**Calculated values of longitudinal speed of sound and density for crystals that contain tantalum**

We calculated the longitudinal speed of sound and density of 11 crystals that contain tantalum with PET-OMat-S as implemented in UPET, and the values are collected in the table. The mean atomic mass in the table was obtained from the chemical formula and was not a result of the calculations.

```
crystal    structure  mean atomic mass (u)  longitudinal speed of sound (km/s)  density (g/cm³)
Ta2W3Mo         Cmm2                   168                                 4.7           16.702
Ta3Mo5         Im-3m                   128                                 5.1           12.797
TaWMo2N2        P4mm                    97                                 6.2           13.125
Ta3W2C5         C2/m                    97                                 6.2           14.733
Ti2TaRu3      P4/mmm                    97                                 5.6           10.657
Ta3Nb2C5        C2/m                    79                                 6.8           11.575
TaNbC2           P-6                    74                                 6.3           10.032
TaNbCr2C2       P3m1                    67                                 6.2            9.273
Ta3VCr2C6         P3                    64                                 6.6            9.932
TaNb4C5         C2/m                    61                                 7.5            8.930
TaNbVN3           P3                    61                                 7.3            9.249
```

The highest longitudinal speed of sound in the set belonged to TaNb4C5, at 7.5 km/s, while Ta2W3Mo had the lowest longitudinal speed of sound, at 4.7 km/s. On the whole, the mean atomic mass and the longitudinal speed of sound moved in opposite directions: crystals whose mean atomic mass was higher mostly had a lower longitudinal speed of sound. Compared with TaNbCr2C2, Ta3Nb2C5 had a higher mean atomic mass (79 u against 67 u) but a higher longitudinal speed of sound (6.8 km/s against 6.2 km/s), contrary to the trend.